Runs with PBE in the unnamed plane-wave code give the maximum atomic spin moments of 15 crystals of space group R3m shown below. Mean atomic masses come from the chemical formulas, not from the calculations.

```
crystal         max. spin moment of an atom (μB)  mean atomic mass (u)
GaFeAs2O6                                  3.670                 37.14
MnGaInO4                                   3.893                 43.35
CrAgS2                                     2.672                 56.00
Co2Ni3Cu2                                  1.774                 60.15
VBiO3                                      1.439                 61.58
Nb2AlCo7Mo3                                1.113                 70.24
TiNb2Co7Mo3                                1.087                 71.85
CrAgSe2                                    2.834                 79.45
MnFe2Co2NiPdPt                             3.358                 80.59
Nb2Co7WMo3                                 1.249                 82.31
Ni2Pd2Rh3                                  0.820                 91.28
FeCoNiPt                                   2.764                 92.14
CrAgTe2                                    3.040                103.77
GdTlTeSe                                   6.902                142.05
ErTlTeSe                                   2.611                144.55
```

The maximum atomic spin moment is largest for GdTlTeSe, at 6.902 μB, and smallest for Ni2Pd2Rh3, at 0.820 μB. In this set, maximum atomic spin moments do not follow mean atomic masses in any clear way. The mean atomic mass hardly separates GdTlTeSe (142.05 u) from ErTlTeSe (144.55 u), yet the maximum atomic spin moment does: 6.902 μB for the first, 2.611 μB for the second. The maximum atomic spin moment climbs through the series CrAgS2 2.672 μB, CrAgSe2 2.834 μB, CrAgTe2 3.040 μB, one group step at a time. Whether every crystal listed can be made remains open, since calculations of this kind do not show it. Some exist only on paper.